Calculated minimum optical phonon frequency, volume per atom and maximum zone-centre phonon frequency without LO shift of crystals of space group I4_1/amd

This entry collects minimum optical phonon frequency, volume per atom and maximum zone-centre phonon frequency without LO shift for 10 crystals of space group I4_1/amd. The values come from SevenNet-l3i5 calculations carried out in SevenNet 0.13.0.

| crystal | min. optical phonon at Γ (cm⁻¹) | volume per atom (Å³) | max. phonon at Γ, no LO shift (cm⁻¹) |
|---|---|---|---|
| NbBO4 | 141.9 | 9.2 | 919.12 |
| TaBO4 | 154.4 | 9.1 | 952.42 |
| YInN2 | 122.1 | 14.0 | 489.07 |
| HfSe2 | 22.7 | 26.9 | 188.02 |
| HfSiO4 | 137.9 | 11.0 | 965.71 |
| HfO2 | 111.8 | 14.2 | 616.88 |
| HfS2 | 50.6 | 24.0 | 321.97 |
| BiNO4 | -181.7 | 12.7 | 837.16 |
| ZnCuO2 | 119.4 | 9.8 | 423.47 |
| Sn | 44.2 | 28.4 | 105.62 |

The minimum optical phonon frequency is highest for TaBO4, at 154.4 cm⁻¹, and lowest for BiNO4, at -181.7 cm⁻¹. Crystals with a higher minimum optical phonon frequency generally have a smaller volume per atom, though not without exception. Compare HfS2 and BiNO4: the minimum optical phonon frequency is higher for HfS2 (50.6 cm⁻¹ as opposed to -181.7 cm⁻¹), yet the volume per atom of HfS2 is larger, at 24.0 Å³ against 12.7 Å³.

In this table of phonon frequencies, negative entries represent imaginary frequencies and point to an instability of the structure in its present form.